The values in this table are electron affinity, band gap and ionisation energy for 13 films that contain oxygen, calculated in Quantum ESPRESSO 7.5 at the PBE level. Before these calculations, the structures had been relaxed with a different method, PBEsol.

```json
[
  {"crystal": "BaO(110)", "crystal structure": "rock salt", "film": "5.9 Å", "electron affinity (eV)": 1.57, "band gap (eV)": 0.94, "ionisation energy (eV)": 2.5},
  {"crystal": "CdO(110)", "crystal structure": "zinc blende", "film": "3.6 Å", "electron affinity (eV)": 4.68, "band gap (eV)": 0.98, "ionisation energy (eV)": 5.7},
  {"crystal": "Si4PN3O2(110)", "crystal structure": "–", "film": "9 Å, P at the surface", "electron affinity (eV)": 3.85, "band gap (eV)": 1.95, "ionisation energy (eV)": 5.8},
  {"crystal": "GeO2(001)", "crystal structure": "rutile", "film": "5.8 Å", "electron affinity (eV)": 5.83, "band gap (eV)": 2.33, "ionisation energy (eV)": 8.2},
  {"crystal": "Si2SeO3(0001)", "crystal structure": "–", "film": "7 Å, Se at the surface", "electron affinity (eV)": 4.02, "band gap (eV)": 2.41, "ionisation energy (eV)": 6.4},
  {"crystal": "HfO2(100)", "crystal structure": "P4_2/nmc", "film": "5.3 Å", "electron affinity (eV)": 2.08, "band gap (eV)": 2.45, "ionisation energy (eV)": 4.5},
  {"crystal": "ZrGeO4(100)", "crystal structure": "I-4m2", "film": "5.7 Å", "electron affinity (eV)": 3.64, "band gap (eV)": 2.70, "ionisation energy (eV)": 6.3},
  {"crystal": "LaYO3(11-20)", "crystal structure": "P3m1", "film": "7.6 Å", "electron affinity (eV)": 1.35, "band gap (eV)": 2.81, "ionisation energy (eV)": 4.2},
  {"crystal": "Ga2O3(0001)", "crystal structure": "R-3c", "film": "9.0 Å", "electron affinity (eV)": 3.94, "band gap (eV)": 2.94, "ionisation energy (eV)": 6.9},
  {"crystal": "ZrO2(100)", "crystal structure": "P4_2/nmc", "film": "14.3 Å", "electron affinity (eV)": 2.22, "band gap (eV)": 3.49, "ionisation energy (eV)": 5.7},
  {"crystal": "ZrHfO4(100)", "crystal structure": "Pmmn", "film": "7.1 Å", "electron affinity (eV)": 2.21, "band gap (eV)": 3.57, "ionisation energy (eV)": 5.8},
  {"crystal": "MgO(001)", "crystal structure": "rock salt", "film": "12.6 Å", "electron affinity (eV)": 1.52, "band gap (eV)": 3.71, "ionisation energy (eV)": 5.2},
  {"crystal": "La2O3(0001)", "crystal structure": "P-3m1", "film": "6.0 Å", "electron affinity (eV)": 1.66, "band gap (eV)": 3.89, "ionisation energy (eV)": 5.5}
]
```

At the top end of the electron affinity column sits GeO2(001) with 5.83 eV. At the bottom end sits LaYO3(11-20) with 1.35 eV. On the whole, the electron affinity rises along with the ionisation energy: where the ionisation energy is higher, the electron affinity is usually larger too. ZrGeO4(100) goes against this. Its ionisation energy is higher than that of CdO(110) (6.3 eV against 5.7 eV), yet its electron affinity is smaller (3.64 eV against 4.68 eV).